Data set of films with (010) faces with electron affinity, mean nearest-neighbour distance and minimum direct gap

In this table, 10 films with (010) faces appear with their electron affinity, mean nearest-neighbour distance and minimum direct gap. None of the numbers were measured. All were calculated with HSE06 in the unnamed code.

```
crystal	crystal structure	film	electron affinity (eV)	mean nearest-neighbour distance (Å)	minimum direct gap (eV)
Ag2SnTe2Se(010)	Cmc2_1	20.1 Å	4.51	2.683	0.869
Ag2GeTeS2(010)	Imm2	17.8 Å	4.47	2.377	1.077
MgSn2Pb2Se5(010)	Imm2	12.0 Å	3.35	2.746	1.361
Zn4CdTeSe4(010)	Imm2	6.2 Å	3.54	2.476	1.920
CdGeN2(010)	Pna2_1	10.3 Å	4.19	1.915	2.286
Ga2O3(010)	Pbcn	10.0 Å	5.00	1.904	2.708
MgHgS2(010)	Cm	6.2 Å	3.70	2.421	2.827
Li2O(010)	Pnma	7.7 Å	0.94	1.865	3.876
SrW2O6(010)	C2/m	4.4 Å	3.34	1.877	4.043
HfO2(010)	Pnma	9.9 Å	3.07	2.056	5.549
```

As a tendency, mean nearest-neighbour distance drops as minimum direct gap grows. Entries with a larger minimum direct gap generally show a smaller mean nearest-neighbour distance. For Zn4CdTeSe4(010) and Ag2GeTeS2(010) the tendency is reversed: minimum direct gap 1.920 eV against 1.077 eV, mean nearest-neighbour distance 2.476 Å against 2.377 Å, so Zn4CdTeSe4(010) has the larger minimum direct gap but the larger mean nearest-neighbour distance.

Likewise, MgHgS2(010) has a larger minimum direct gap than CdGeN2(010) (2.827 eV and 2.286 eV, respectively), while its mean nearest-neighbour distance is larger than that of CdGeN2(010) (2.421 Å against 1.915 Å). Of all entries, MgSn2Pb2Se5(010) has the largest mean nearest-neighbour distance (2.746 Å) and Li2O(010) the smallest (1.865 Å).